## Table of density of states near the Fermi level and net spin moment per atom for crystals that contain iron

This table contains calculated values of the density of states near the Fermi level and net spin moment per atom for 14 crystals that contain iron. The calculations were made with optB86b-vdW in VASP 6.6.1. All structures had been relaxed with PBEsol before the values were calculated.

```
crystal,structure,DOS within 0.2 eV of the Fermi level (states/eV per atom),net moment per atom (μB)
Fe3Co3Pb2C2,Pmmm,0.837,0.1
Fe2MoB4,Immm,0.542,0.2
AlFeCu3Pd3,P-4m2,0.607,0.4
LaFeO3,cubic perovskite,0.528,0.5
AlFeNi3Pd3,P-4m2,0.766,0.6
FeCo2NiB2,Fmm2,1.022,0.6
FePt3,R-3m,1.008,0.9
FePd3,R-3m,0.979,0.9
AlFeCo3Pd3,P-4m2,0.926,1.0
FeNi,Fmmm,0.915,1.6
Fe3Ni,Cu3Au type,1.491,1.6
Fe2Pt,R32,1.068,1.9
MnFe3Co2,P-3m1,1.042,2.1
Fe4Co3Rh,P4/mmm,0.873,2.2
```

Among the crystals listed, the density of states near the Fermi level is highest for Fe3Ni at 1.491 states/eV per atom and lowest for LaFeO3 at 0.528 states/eV per atom. Where the density of states near the Fermi level is higher, the net spin moment per atom is usually larger too.

An exception is FeCo2NiB2: its density of states near the Fermi level is higher than that of Fe4Co3Rh (1.022 states/eV per atom against 0.873 states/eV per atom), yet its net spin moment per atom is smaller (0.6 μB against 2.2 μB). The density of states near the Fermi level of FeCo2NiB2 (1.022 states/eV per atom) is close to that of MnFe3Co2 (1.042 states/eV per atom), while the net spin moment per atom differs markedly: 0.6 μB against 2.1 μB.